## Calculated lattice parameter a and band gap for crystals with the zinc-blende structure

Below are the lattice parameter a and band gap of 7 crystals with the zinc-blende structure, all computed with r2SCAN+D3(BJ)-ATM+SOC using the unnamed plane-wave code.

```
crystal  a (Å)  band gap (eV)
InSb     6.528          0.000
ZnSe     5.643          1.799
GaSb     6.106          0.296
InP      5.884          1.071
ZnTe     6.087          1.586
AlSb     6.152          1.286
ZnS      5.369          2.736
```

- On the whole, the lattice parameter a is smaller where the band gap is larger.
- ZnTe and InP are an exception. With 1.586 eV against 1.071 eV, ZnTe has the larger band gap, yet its lattice parameter a of 6.087 Å is larger than the 5.884 Å of InP.
- Of the crystals, 3 contain antimony. Their mean lattice parameter a is 6.262 Å, against 5.746 Å for the others.
- With one element replaced by the next in its group, the lattice parameter a goes up each time: ZnS 5.369 Å, ZnSe 5.643 Å, ZnTe 6.087 Å.
- InSb tops the table in lattice parameter a with 6.528 Å, while ZnS is at the bottom with 5.369 Å.